### Computed lattice parameter a and formation energy for crystals of space group Imm2 that contain arsenic

We calculated the lattice parameter a and formation energy of 12 crystals of space group Imm2 that contain arsenic with LDA, using GPAW. The results are given in the table.

| crystal | a (Å) | formation energy (eV/atom) |
|---|---|---|
| In3SbAsP | 4.3074 | −0.1466 |
| Al2InSb2As | 4.2798 | −0.1841 |
| AlIn2SbAs2 | 4.2576 | −0.2017 |
| In3AsP2 | 4.1608 | −0.2207 |
| Ga2InAs3 | 4.0697 | −0.2712 |
| Al3SbAsP | 4.0465 | −0.3692 |
| Ga3SbAsP | 4.0350 | −0.2398 |
| In3As2N | 3.9752 | −0.0958 |
| Al2InAsP2 | 3.9731 | −0.4364 |
| AlGa2As2P | 3.9375 | −0.3965 |
| Ga3AsP2 | 3.8893 | −0.3594 |
| TaNbAs2 | 3.4004 | −0.6999 |

In general, a higher formation energy goes with a larger lattice parameter a, with some exceptions. The tendency does not hold for In3As2N and In3AsP2. Although the formation energy of In3As2N is higher (−0.0958 eV/atom against −0.2207 eV/atom), its lattice parameter a is smaller (3.9752 Å against 4.1608 Å). Of all entries, In3SbAsP has the largest lattice parameter a (4.3074 Å). TaNbAs2 has the smallest (3.4004 Å).

Some of these crystals exist only on paper. The calculations do not show whether all of them can be made.